The density, mean nearest-neighbour distance, maximum zone-centre phonon frequency without LO shift and minimum optical phonon frequency given here for 8 crystals that contain manganese were calculated, with PBE as the method and VASP 6.6.1 as the code.

```
crystal,density (g/cm³),mean nearest-neighbour distance (Å),"max. phonon at Γ, no LO shift (cm⁻¹)",min. optical phonon at Γ (cm⁻¹)
HfMn (WC type),10.829,2.83,175,113.8
TaMnAlRh (F-43m),10.741,2.64,302,176.6
MnGaNi2 (Heusler),8.215,2.51,246,162.1
MnPbO4 (Cmmm),7.485,1.96,638,-59.3
NbMnAlCo (F-43m),7.402,2.57,324,216.1
MnCdSe2 (P3m1),4.861,2.58,201,41.8
LiMn2CuO4 (P-1),4.229,1.85,710,-69.7
MnCdS2 (R3m),3.994,2.46,292,51.2
```

HfMn has the highest density in the table, 10.829 g/cm³, and MnCdS2 the lowest, 3.994 g/cm³. As a rule, the mean nearest-neighbour distance tends to be larger where the density is higher. Against the tendency, the mean nearest-neighbour distance of MnGaNi2 is smaller than that of MnCdSe2 (2.51 Å against 2.58 Å), even though MnGaNi2 has the higher density (8.215 g/cm³ against 4.861 g/cm³). Newcomers sometimes read a negative entry in the phonon frequency table as an error. It is not. A negative value stands for an imaginary frequency, and that tells us the structure is not stable as given.